Calculated here with r2SCAN+rVV10 in the unnamed code: substitution energy, density of states near the Fermi level and distance to the site's neighbours of 9 palladium-doped crystals, one row per crystal.

| crystal | crystal structure | defect | substitution energy (eV) | DOS within 0.4 eV of the Fermi level (states/eV per atom) | mean distance to neighbours (Å) |
|---|---|---|---|---|---|
| Ti | hcp | Pd-doped, cell of 36 atoms | -0.7 | 1.144 | 2.880 |
| CuPt7 | Fm-3m | Pd-doped, cell of 32 atoms | 0.0 | 1.106 | 2.745 |
| Ru | fcc | Pd-doped, cell of 27 atoms | 0.2 | 0.990 | 2.707 |
| CaRh2 | cubic Laves | Pd-doped, cell of 24 atoms | -0.4 | 0.840 | 2.682 |
| VPt3 | I4/mmm | Pd-doped, cell of 32 atoms | 0.1 | 0.830 | 2.739 |
| V3Cu2 | I4/mmm | Pd-doped, cell of 25 atoms | -0.7 | 0.744 | 2.726 |
| Fe | bcc | Pd-doped, cell of 32 atoms | -0.3 | 0.685 | 2.534 |
| FeNi3 | Cu3Au type | Pd-doped, cell of 32 atoms | 0.8 | 0.639 | 2.530 |
| SrNi2Ge | P6_3/mmc | Pd-doped, cell of 32 atoms | -0.4 | 0.563 | 2.533 |

Set side by side, density of states near the Fermi level and distance to the site's neighbours mostly move in the same direction, a higher density of states near the Fermi level going with a larger distance to the site's neighbours. Compared with Pd-doped VPt3, Pd-doped Ru has a higher density of states near the Fermi level, 0.990 states/eV per atom against 0.830 states/eV per atom, and nevertheless a smaller distance to the site's neighbours, 2.707 Å against 2.739 Å. One more exception: Pd-doped CaRh2 has a higher density of states near the Fermi level than Pd-doped V3Cu2 (0.840 states/eV per atom against 0.744 states/eV per atom), and yet its distance to the site's neighbours of 2.682 Å is smaller than Pd-doped V3Cu2's 2.726 Å. At the top of the range sits Pd-doped Ti, with a density of states near the Fermi level of 1.144 states/eV per atom. Pd-doped SrNi2Ge is at the bottom with 0.563 states/eV per atom.